Point defects in crystals that contain magnesium: maximum gap near the Fermi level, maximum atomic spin moment and change in volume per atom

16 point defects in crystals that contain magnesium. Columns: maximum gap near the Fermi level, maximum atomic spin moment and change in volume per atom. Values calculated with PBEsol, run in the unnamed plane-wave code.

| crystal | crystal structure | defect | max. gap near the Fermi level (eV) | max. spin moment of an atom (μB) | change in volume (%) |
|---|---|---|---|---|---|
| MgZnO2 | Cm | Mn-doped, cell of 24 atoms | 0.84 | 3.8 | 0.768 |
| MgSe | wurtzite | Si-doped, cell of 72 atoms | 0.92 | 0.7 | 0.390 |
| MgSiN2 | Pna2_1 | 12.5% Sb | 0.95 | 0.2 | 3.467 |
| La2MgMnO6 | R-3 | Ca-doped, cell of 40 atoms | 1.68 | 2.5 | 2.749 |
| Mg2SeS | P-4m2 | As-doped, cell of 32 atoms | 1.82 | 0.3 | 0.340 |
| Mg2ZnO3 | P-3m1 | Cu-doped, cell of 54 atoms | 1.90 | 0.6 | -0.119 |
| Mg2PN3 | Cmc2_1 | Se-doped, cell of 36 atoms | 2.42 | 0.1 | 6.782 |
| MgSnO3 | R-3 | Li-doped, cell of 40 atoms | 2.75 | 0.1 | 0.275 |
| MgO2 | Pa-3 | Sc-doped, cell of 48 atoms | 2.84 | 0.1 | 1.252 |
| MgCN2 | R-3m | Se-doped, cell of 64 atoms | 2.97 | 0.2 | 3.091 |
| MgSc2GeO6 | P2_1/c | N-doped, cell of 40 atoms | 3.02 | 0.6 | 0.803 |
| K2MgH4 | I4/mmm | 12.5% O, +3.6% biaxial strain in the (001) plane | 3.16 | 0.2 | -0.371 |
| Mg3WN4 | Pmn2_1 | Ta-doped, cell of 32 atoms | 3.44 | 0.1 | 0.605 |
| Mg2SiO4 | Cmc2_1 | B-doped, cell of 42 atoms | 3.66 | 0.5 | 2.017 |
| MgO | rock salt | 12.5% Nb | 3.79 | 1.6 | 4.524 |
| MgF2 | P4_2/mnm | In-doped, cell of 24 atoms | 4.19 | 0.2 | 6.739 |

Checked maximum gap near the Fermi level against change in volume per atom: no clear connection in these data.